Density, minimum optical phonon frequency, mean nearest-neighbour distance and maximum zone-centre phonon frequency without LO shift of crystals that contain hafnium

Below are the density, minimum optical phonon frequency, mean nearest-neighbour distance and maximum zone-centre phonon frequency without LO shift for 17 crystals that contain hafnium, calculated with SevenNet-0 as implemented in SevenNet 0.13.0.

| crystal | structure | density (g/cm³) | min. optical phonon at Γ (cm⁻¹) | mean nearest-neighbour distance (Å) | max. phonon at Γ, no LO shift (cm⁻¹) |
|---|---|---|---|---|---|
| Hf2V2WMo | C2/m | 11.75 | 45.91 | 2.7774 | 189 |
| HfTiIn2Si2 | P-3m1 | 7.54 | 18.11 | 2.7913 | 221 |
| HfCoSi | half-Heusler | 9.16 | 153.43 | 2.5004 | 269 |
| HfCo2NiSi4 | Pm | 7.31 | 85.48 | 2.3652 | 427 |
| HfTaNbN3 | Imm2 | 12.11 | -118.62 | 2.1897 | 463 |
| Hf2PC | R3m | 8.60 | 63.15 | 2.2351 | 534 |
| HfTa3O8 | P4/mmm | 11.05 | -137.98 | 2.1676 | 567 |
| ZrHfVO6 | P3m1 | 7.33 | 95.24 | 2.1136 | 595 |
| ZrHfTiO6 | P3m1 | 7.21 | -67.21 | 2.1237 | 615 |
| LiHf2InO6 | R3 | 7.65 | 100.33 | 2.0602 | 653 |
| Mg3Hf2O7 | Cmc2_1 | 6.50 | -64.12 | 2.0420 | 718 |
| HfTiSn2O6 | P4/mmm | 6.97 | -240.81 | 2.1576 | 733 |
| Hf3VO8 | Cmmm | 8.13 | -244.34 | 2.0258 | 734 |
| HfZn2SiO6 | R3 | 7.02 | 83.49 | 1.8807 | 772 |
| HfSiSn2O8 | Cmm2 | 6.96 | 99.46 | 1.9262 | 790 |
| HfNbSi2O8 | I-4 | 6.40 | 132.30 | 1.7467 | 797 |
| Sr2ZrHfO6 | Fm-3m | 6.20 | -159.92 | 2.2483 | 835 |

Sr2ZrHfO6 has the highest maximum zone-centre phonon frequency without LO shift in the table at 835 cm⁻¹, while Hf2V2WMo has the lowest at 189 cm⁻¹. The mean nearest-neighbour distance and the maximum zone-centre phonon frequency without LO shift broadly run against each other here: where the first is larger, the second is usually lower.

The trend breaks for Sr2ZrHfO6 relative to LiHf2InO6, where a larger mean nearest-neighbour distance (2.2483 Å rather than 2.0602 Å) comes with a maximum zone-centre phonon frequency without LO shift that is higher, namely 835 cm⁻¹ rather than 653 cm⁻¹. For Hf2PC and Sr2ZrHfO6 the mean nearest-neighbour distance is practically the same (2.2351 Å and 2.2483 Å), whereas the maximum zone-centre phonon frequency without LO shift comes out at 534 cm⁻¹ and 835 cm⁻¹ respectively. Taking only the 11 crystals that contain oxygen, the average maximum zone-centre phonon frequency without LO shift is 710 cm⁻¹, compared with 350 cm⁻¹ for those that do not.

In the phonon table, any negative frequency should be read as an imaginary one. An imaginary frequency means the structure is not stable in this form. These results do not show whether each crystal can be made in practice, and some of them exist only on paper.